Calculated maximum gap near the Fermi level, distance to the site's neighbours and change in volume per atom for point defects in crystals that contain antimony

We calculate the maximum gap near the Fermi level, distance to the site's neighbours and change in volume per atom of 11 point defects in crystals that contain antimony with r2SCAN, using VASP, and collect the results below.

| crystal | crystal structure | defect | max. gap near the Fermi level (eV) | mean distance to neighbours (Å) | change in volume (%) |
|---|---|---|---|---|---|
| Al2GaInSb4 | Cm | 25% Te | 0.57 | 2.84 | 3.259 |
| AlInSbAs | P3m1 | Sn-doped, cell of 36 atoms | 0.26 | 2.80 | 1.732 |
| In4SbP3 | P-43m | As-doped, cell of 32 atoms | 0.30 | 2.66 | 0.586 |
| Al4Ga2Sb3As3 | Cm | 11.1% Se | 0.87 | 2.58 | −0.768 |
| IrSb3 | Im-3 | Rh-doped, cell of 32 atoms | 0.23 | 2.63 | −0.064 |
| Hf4CoIr3Sb4 | P-43m | Bi-doped, cell of 24 atoms | 1.30 | 2.98 | 0.712 |
| SnSbPS6 | R3 | Cd-doped, cell of 36 atoms | 0.57 | 2.73 | −1.604 |
| Al3Sb2P | Imm2 | 16.7% Si | 0.23 | 2.52 | −1.217 |
| Al4Sb3As | Amm2 | Pb-doped, cell of 32 atoms | 0.59 | 2.89 | 1.956 |
| InAlSb2 | R3m | 25% Cd, −1% biaxial strain in the (0001) plane | 0.54 | 2.76 | 1.423 |
| Al2Ga3Sb5 | Cm | 11.1% Mg | 0.88 | 2.76 | 0.898 |

The change in volume per atom and the distance to the site's neighbours mostly increase together across the table. Sn-doped AlInSbAs and Bi-doped Hf4CoIr3Sb4 go the other way. Sn-doped AlInSbAs has the larger change in volume per atom, 1.732 % against 0.712 %, and still its distance to the site's neighbours is smaller, 2.80 Å against 2.98 Å. The change in volume per atom ranges from −1.604 % for Cd-doped SnSbPS6 up to 3.259 % for Al2GaInSb4 with 25% Te.